Crystals that contain zinc: formation energy, band gap and mean nearest-neighbour distance

The table lists the formation energy, band gap and mean nearest-neighbour distance of 10 crystals that contain zinc, calculated with PBEsol in the unnamed code.

| crystal | structure | formation energy (eV/atom) | band gap (eV) | mean nearest-neighbour distance (Å) |
|---|---|---|---|---|
| Zn2AsHO5 | P-1 | -1.377 | 2.45 | 1.603 |
| Mg3ZnSi4N8 | P1 | -1.184 | 3.69 | 1.823 |
| HfZnN2 | P3m1 | -1.060 | 2.18 | 2.018 |
| Mg2Zn3SeS4 | I-4m2 | -1.006 | 2.30 | 2.376 |
| ScZnPt | Cmcm | -0.933 | 0.00 | 2.662 |
| ZnCd3S4 | I-42m | -0.685 | 1.19 | 2.401 |
| HfZnPd6 | P4/mmm | -0.611 | 0.00 | 2.728 |
| ZnSiPbSe4 | I-4 | -0.390 | 1.00 | 2.411 |
| ZnPt2Se3 | P-3m1 | -0.388 | 0.00 | 2.490 |
| Zn3HgTe4 | P6_3mc | -0.326 | 0.66 | 2.651 |

Crystals with a larger mean nearest-neighbour distance mostly have a higher formation energy as well. The tendency does not hold for ScZnPt and ZnSiPbSe4. Although the mean nearest-neighbour distance of ScZnPt is larger (2.662 Å against 2.411 Å), its formation energy is lower (-0.933 eV/atom against -0.390 eV/atom). Although ScZnPt and Zn3HgTe4 are close in mean nearest-neighbour distance (2.662 Å against 2.651 Å), their formation energies are clearly apart: -0.933 eV/atom for ScZnPt and -0.326 eV/atom for Zn3HgTe4. Among these crystals, the formation energy is highest for Zn3HgTe4 (-0.326 eV/atom) and lowest for Zn2AsHO5 (-1.377 eV/atom). Some of the crystals considered here exist only on paper, and the calculations do not show whether all of them can be made.